**Table of density, density of states near the Fermi level and mean nearest-neighbour distance for crystals that contain tin**

Density, density of states near the Fermi level and mean nearest-neighbour distance were calculated for 8 crystals that contain tin with PBEsol in GPAW and are collected below.

| crystal | structure | density (g/cm³) | DOS within 0.2 eV of the Fermi level (states/eV per atom) | mean nearest-neighbour distance (Å) |
|---|---|---|---|---|
| CrSn2 | P6_222 | 8.181 | 0.7 | 2.89 |
| NiCuPdSn | F-43m | 10.176 | 0.5 | 2.64 |
| NaSn | P4/mmm | 4.671 | 0.4 | 3.18 |
| MnHg2Sn2 | Fmmm | 10.322 | 0.4 | 2.61 |
| Zn3CuSn2 | Pmm2 | 7.381 | 0.3 | 2.58 |
| Si3Sn2Pb3 | Cm | 6.430 | 0.3 | 2.59 |
| SiGeSn | P-3m1 | 4.773 | 0.1 | 2.47 |
| GeSn | P-6m2 | 5.579 | 0.1 | 2.56 |

Where the density of states near the Fermi level is higher, the mean nearest-neighbour distance is mostly larger too. Exception: NiCuPdSn has the higher density of states near the Fermi level (0.5 states/eV per atom vs 0.4 states/eV per atom for NaSn), but its mean nearest-neighbour distance is smaller (2.64 Å vs 3.18 Å).